## Comparison of crystals of space group P3m1 that contain gold by formation energy and lattice parameter a

For 12 crystals of space group P3m1 that contain gold, the table gives the formation energy and lattice parameter a. These are calculated values, obtained with LDA in VASP.

<table>
<tr><th>crystal</th><th>formation energy (eV/atom)</th><th>a (Å)</th></tr>
<tr><td>In2AgAu2</td><td>0.0396</td><td>2.9824</td></tr>
<tr><td>NiAuPdSn</td><td>−0.0714</td><td>3.9524</td></tr>
<tr><td>AlAuSeS</td><td>−0.4211</td><td>4.0187</td></tr>
<tr><td>GaAuSeS</td><td>−0.2600</td><td>4.0245</td></tr>
<tr><td>Zn3CoAu</td><td>−0.0351</td><td>4.0646</td></tr>
<tr><td>InAuSeS</td><td>−0.2516</td><td>4.1297</td></tr>
<tr><td>ScAuSeS</td><td>−0.9547</td><td>4.1622</td></tr>
<tr><td>Ga3In2AuSb6</td><td>−0.0268</td><td>4.3639</td></tr>
<tr><td>GaAuTe2</td><td>−0.0835</td><td>4.3922</td></tr>
<tr><td>Lu2Au2GeSn</td><td>−0.7992</td><td>4.4608</td></tr>
<tr><td>Cu5Au4Sn3</td><td>0.0478</td><td>4.4867</td></tr>
<tr><td>AuSbTe2</td><td>0.1798</td><td>4.5089</td></tr>
</table>

At 4.5089 Å, AuSbTe2 tops the table in lattice parameter a, while In2AgAu2 sits at the bottom with 2.9824 Å. If you sort the entries by lattice parameter a, the formation energy does not follow any clear pattern.